For 11 films with (100) faces that contain selenium, the table gives the work function, mean nearest-neighbour distance and surface energy. These are calculated values, obtained with PBEsol in GPAW.

```
crystal        crystal structure    film  work function (eV)  mean nearest-neighbour distance (Å)  surface energy (J/m²)
ZrSiSe(100)               P4/nmm   9.0 Å               4.546                                 2.64                  1.764
Bi2SeO2(100)              I4/mmm   5.8 Å               4.279                                 2.39                  0.845
ScBSe3(100)                I-4m2   5.4 Å               4.828                                 2.23                  0.824
PdSeS(100)                Pca2_1   5.7 Å               4.939                                 2.26                  0.796
Cd2TeSe(100)              P4/nmm   6.2 Å               4.875                                 2.72                  0.557
CuSe2(100)                  Pnnm  12.5 Å               5.026                                 2.39                  0.528
HgGeSe2(100)              Pmn2_1   5.9 Å               5.416                                 2.42                  0.432
Sn2TeSe(100)                C2/m   7.1 Å               4.185                                 2.86                  0.411
Cu2GeSe3(100)               Imm2   6.0 Å               5.152                                 2.35                  0.393
TeSe(100)                     C2   5.6 Å               5.446                                 2.77                  0.325
TaNbSe8(100)                P422  11.8 Å               5.276                                 2.58                  0.166
```

The surface energy and the work function tend to move in opposite directions: crystals with a higher surface energy usually have a smaller work function. PdSeS(100) and Sn2TeSe(100) go against this. Although PdSeS(100) has the higher surface energy of the two (0.796 J/m² and 0.411 J/m²), its work function of 4.939 eV is larger than the 4.185 eV of Sn2TeSe(100). The same kind of exception appears with HgGeSe2(100) and Cu2GeSe3(100). Here HgGeSe2(100) is the one with the higher surface energy, 0.432 J/m² as opposed to 0.393 J/m², yet the work function of HgGeSe2(100), 5.416 eV, is larger than the 5.152 eV found for Cu2GeSe3(100). The work function is largest for TeSe(100), at 5.446 eV, and smallest for Sn2TeSe(100), at 4.185 eV.